### Crystals that contain nitrogen: calculated Poisson's ratio, mean nearest-neighbour distance and formation energy

Calculated Poisson's ratio, mean nearest-neighbour distance and formation energy are given below for 10 crystals that contain nitrogen. All values were obtained with PET-MAD-S 1.6 using UPET.

```
crystal           Poisson's ratio  mean nearest-neighbour distance (Å)  formation energy (eV/atom)
Y2Sc3N5 (Immm)             0.1782                                2.287                      -2.064
YN (P6_3/mmc)              0.3014                                2.320                      -1.907
ZrHf2NbN4 (Cmmm)           0.2930                                2.259                      -1.742
ZrTi2MoN4 (R3m)            0.2930                                2.151                      -1.507
HfGeN2 (C2/m)              0.2230                                2.005                      -0.906
ZrWMo2N4 (P2/m)            0.2491                                2.185                      -0.736
Al2GaP2N (P3m1)            0.2580                                2.151                      -0.579
Al3InAs2N2 (Pm)            0.2809                                2.053                      -0.549
Ga2InAsN2 (Cm)             0.2924                                2.073                      -0.261
ZrRu3N4 (C2/m)             0.3580                                2.136                      -0.128
```

The formation energy and the Poisson's ratio do not appear to be related in any consistent way here.